For 16 crystals that contain platinum, maximum atomic spin moment and degree of spin polarisation near the Fermi level were computed at the r2SCAN level with the unnamed plane-wave code, as listed below. Geometry relaxation was done separately, with PBEsol.

| crystal | structure | max. spin moment of an atom (μB) | degree of spin polarisation (%) |
|---|---|---|---|
| MgCoPt2O4 | P2/m | 0.215 | 34.6 |
| NiCu3Pt | R3m | 0.764 | 50.5 |
| NiPt3 | C2/c | 1.133 | 31.8 |
| Co3Ni4Pt | P2/m | 2.026 | 67.9 |
| Co2CuPt | Cm | 2.034 | 59.6 |
| CoNi6Pt | P4/mmm | 2.071 | 69.2 |
| CoNi6Pt | Pmm2 | 2.113 | 78.0 |
| Fe5Ni4Pt | P4/mmm | 2.995 | 53.6 |
| FeNi3PtIr3 | P-4m2 | 3.019 | 5.5 |
| Fe6PdPt | P4/mmm | 3.020 | 71.8 |
| Fe4CoNiPt2 | Cm | 3.129 | 59.7 |
| Fe2Co3Ni2Pt | Pmmm | 3.140 | 54.3 |
| Fe5Pd4Pt | P4/mmm | 3.223 | 55.8 |
| FeNi3Pd3Pt | P-4m2 | 3.297 | 58.9 |
| Mn3FeNi3Pt | P-4m2 | 3.570 | 38.1 |
| Mn3Cu2PtSb3 | P3m1 | 4.158 | 14.3 |

No clear relation between degree of spin polarisation near the Fermi level and maximum atomic spin moment appears in this table. For the remaining entries the mean maximum atomic spin moment is 1.814 μB, against 3.174 μB for the 8 that contain iron.